For 10 crystals of space group R3m, the minimum direct gaps were calculated with WC in FLEUR, and the results are collected in the table. The crystal structures had been relaxed with PBEsol before these calculations. The mean atomic mass requires no calculation beyond the formula, so it is not a computed result.

| crystal | minimum direct gap (eV) | mean atomic mass (u) |
|---|---|---|
| KNbO3 | 3.003 | 36.0 |
| ZrTiGe2O6 | 2.644 | 38.0 |
| BaMgSO | 2.530 | 52.4 |
| SrMgSO | 2.244 | 40.0 |
| CaMgSO | 2.127 | 28.1 |
| CdPbSeS | 1.522 | 107.7 |
| Si3Ge | 1.072 | 39.2 |
| ZnCdSeS | 1.027 | 72.2 |
| MgHgTeSe | 0.204 | 107.9 |
| GaInN2 | 0.176 | 53.1 |

Crystals with a higher mean atomic mass tend to have a smaller minimum direct gap. ZrTiGe2O6 and CaMgSO go against this tendency. The mean atomic mass of ZrTiGe2O6 is higher (38.0 u against 28.1 u), while its minimum direct gap is larger: 2.644 eV against 2.127 eV. The largest minimum direct gap in the table belongs to KNbO3 (3.003 eV), the smallest to GaInN2 (0.176 eV).